## Bulk modulus, Poisson's ratio, density and transverse speed of sound calculated for crystals that contain platinum

For this part of the report, 10 crystals that contain platinum were calculated with SevenNet-l3i5 in SevenNet 0.13.0, and their bulk modulus, Poisson's ratio, density and transverse speed of sound are given in the table.

```
crystal	bulk modulus (GPa)	Poisson's ratio	density (g/cm³)	transverse speed of sound (km/s)
Mn5CoPt2 (I4/mmm)	168	0.308	12.05	2.48
CoNiPt4 (P4/mmm)	217	0.328	18.01	2.17
Co2CuPt (P2/m)	216	0.364	12.50	2.28
Pt4SeS3 (Pm-3m)	136	0.417	11.59	1.44
Y2ZnPt (P4/mmm)	83	0.376	8.12	1.66
Zr4PdPt3Si4 (Pm)	174	0.348	9.72	2.47
CoNi2PtSi4 (Pm)	165	0.362	7.84	2.53
NiPd3Pt2Si3 (Amm2)	191	0.408	11.15	1.83
Co3Ni3Pt2 (P4mm)	240	0.329	12.76	2.69
Hf2NiPt5Si8 (Pm)	159	0.446	10.59	1.30
```

At the top end, the density of CoNiPt4 was 18.01 g/cm³. At the bottom end was CoNi2PtSi4, with a density of 7.84 g/cm³. I found that a higher bulk modulus usually went together with a higher density. The trend was broken by Zr4PdPt3Si4 and Pt4SeS3: although the bulk modulus of Zr4PdPt3Si4 (174 GPa) was higher than that of Pt4SeS3 (136 GPa), its density (9.72 g/cm³) was lower than that of Pt4SeS3 (11.59 g/cm³). Another exception was NiPd3Pt2Si3 compared with Mn5CoPt2. With 191 GPa, NiPd3Pt2Si3 had the higher bulk modulus (against 168 GPa for Mn5CoPt2), yet we obtained a lower density for NiPd3Pt2Si3, 11.15 g/cm³ against 12.05 g/cm³. The 4 crystals that contain silicon had a mean density of 9.82 g/cm³, while the mean for the remaining crystals was 12.51 g/cm³.